The 7 crystals that contain germanium in the table below are compared by their formation energy, elastic constant C33 and elastic constant C11. Every entry is a calculated value, obtained with PET-OMAD-S as implemented in UPET.

| crystal | structure | formation energy (eV/atom) | C33 (GPa) | C11 (GPa) |
|---|---|---|---|---|
| GePb5C4 | R3m | 1.310 | 105.36 | 112 |
| MoGeC2 | P3m1 | 0.531 | 377.54 | 294 |
| MgGeN2 | I-42d | -0.686 | 172.45 | 238 |
| GeSnPbC | P3m1 | 0.752 | 77.15 | 107 |
| Nb2Si4Ge3C3 | P3m1 | 0.179 | 213.60 | 174 |
| TaNbGe | P3m1 | 0.047 | 227.14 | 197 |
| ZnGeN2 | R-3m | 0.045 | 433.72 | 455 |

A higher elastic constant C11 usually goes along with a lower formation energy, although the pattern is not strict. One departure from the rule concerns MoGeC2 and TaNbGe. Although MoGeC2 has the higher elastic constant C11 (294 GPa, compared with 197 GPa), its formation energy of 0.531 eV/atom is higher than the 0.047 eV/atom of TaNbGe.

Among these crystals, GePb5C4 has the highest formation energy, at 1.310 eV/atom, and MgGeN2 the lowest, at -0.686 eV/atom. The 4 crystals that contain carbon have a mean formation energy of 0.693 eV/atom, the others one of -0.198 eV/atom.